**Calculated mean nearest-neighbour distance and density of crystals that contain silver**

Calculations with PET-OMAD-S in UPET supply the mean nearest-neighbour distance and density of the 14 crystals that contain silver gathered in the following table. Only the mean atomic mass was not calculated, since it follows directly from the formula.

```
crystal     structure  mean atomic mass (u)  mean nearest-neighbour distance (Å)  density (g/cm³)
Ta3Ag            P2/m                   163                                 2.75            15.51
Ag3Sn           P-6m2                   111                                 2.89             9.78
InAg2            R-3m                   110                                 2.88             9.80
Ag3BiSe4         C2/m                   106                                 2.66             7.93
ZnCdCu2Ag2       Imm2                    87                                 2.60             9.14
Ag2Cl       CdI2 type                    84                                 2.72             7.54
LiIn2AgSe4        I-4                    83                                 2.56             5.16
KAgBr2          P-3m1                    77                                 2.96             4.54
ScAlAg2       Heusler                    72                                 2.82             6.93
Nb3Ag2TeS6       Amm2                    68                                 2.47             5.92
Ag2Ge2O3         R-3m                    58                                 2.09             6.84
LiAgS        P4_2/mmc                    49                                 2.57             4.69
Li3Ag2         P4/mmm                    47                                 2.72             4.97
AgCSN             R3m                    41                                 1.54             3.18
```

Crystals with a higher mean atomic mass mostly have a higher density as well. For KAgBr2, the mean atomic mass of 77 u exceeds the 58 u of Ag2Ge2O3, yet its density is lower, 4.54 g/cm³ against 6.84 g/cm³, contrary to the trend.

Density is mean atomic mass over volume per atom, so KAgBr2, whose atoms occupy 28.06 Å³ against 14.18 Å³, is less dense than Ag2Ge2O3 even though its atoms are heavier. The 3 crystals that contain sulfur have a mean density of 4.60 g/cm³, the others one of 8.01 g/cm³. Of the crystals listed, Ta3Ag has the highest density, 15.51 g/cm³, and AgCSN the lowest, 3.18 g/cm³.